# Worked example: Debye temperature and elastic constant C13 of crystals of four elements

Here 9 crystals of four elements are set out with their Debye temperature and elastic constant C13. None of these figures is measured: each was computed with MACE-MPA-0 in MACE.

| crystal | structure | elastic Debye temperature (K) | C13 (GPa) |
|---|---|---|---|
| Hg6TeSe2S3 | P3m1 | 146.5 | 27 |
| MgSnPbTe3 | P3m1 | 190.5 | 31 |
| Hf4Cr2BN | P-3m1 | 257.9 | 54 |
| TaNbRu3W | P4mm | 309.1 | 170 |
| HfNbPb2O6 | P4/mmm | 340.8 | 104 |
| ZrTaPC | P4/mmm | 446.2 | 49 |
| AlFeBi2O6 | P4/mmm | 469.0 | 82 |
| KLaNb2O6 | P4/mmm | 476.8 | 107 |
| MgTiAl2O6 | P4/mmm | 846.5 | 111 |

- No crystal in the table exceeds the Debye temperature of MgTiAl2O6, which is 846.5 K, and none falls below that of Hg6TeSe2S3, which is 146.5 K.
- As a general tendency, where the Debye temperature is higher, the elastic constant C13 is higher too.
- Compare AlFeBi2O6 with TaNbRu3W: AlFeBi2O6 has the higher Debye temperature, 469.0 K as against 309.1 K, and yet its elastic constant C13 (82 GPa) is lower than that of TaNbRu3W (170 GPa).